**Band gaps of crystals of space group Imm2 from calculation**

I ran HSE06@PBE calculations in GPAW for 14 crystals of space group Imm2, and the table gives the band gaps that came out of them. All structures come from an earlier relaxation with r2SCAN. The mean atomic mass is not a result of the calculations. It follows from the formula.

```
crystal,band gap (eV),mean atomic mass (u)
Na5LiC6,4.668,16.2
BaSi6N8,4.586,27.9
Zr2Si3O10,6.815,28.4
SiGe2SnO8,3.732,35.0
MgZn4O5,2.865,36.6
HfSi2SnO8,4.842,40.1
MgZn4S5,3.480,44.6
HfWSi2O8,1.473,45.5
LaAl2BiO6,4.809,49.8
Al3Sb2As,1.619,66.6
GaIn4P5,1.394,68.4
Zr2Pb4Sb2O13,2.538,69.7
Ga3Sb2P,0.777,80.6
Cd2PbTe2Se,1.480,127.7
```

The band gap ranges from 0.777 eV for Ga3Sb2P to 6.815 eV for Zr2Si3O10. Crystals with a larger band gap mostly have a lower mean atomic mass.

The tendency does not hold for LaAl2BiO6 and MgZn4O5. The band gap of LaAl2BiO6 is 4.809 eV and that of MgZn4O5 is 2.865 eV, but the mean atomic mass of LaAl2BiO6, 49.8 u, is higher than the 36.6 u of MgZn4O5. I find almost the same band gap for HfWSi2O8 and Cd2PbTe2Se, 1.473 eV against 1.480 eV, while the mean atomic mass differs clearly: 45.5 u against 127.7 u. The mean band gap is 1.645 eV for the 3 crystals that contain antimony and 3.649 eV for all other crystals here.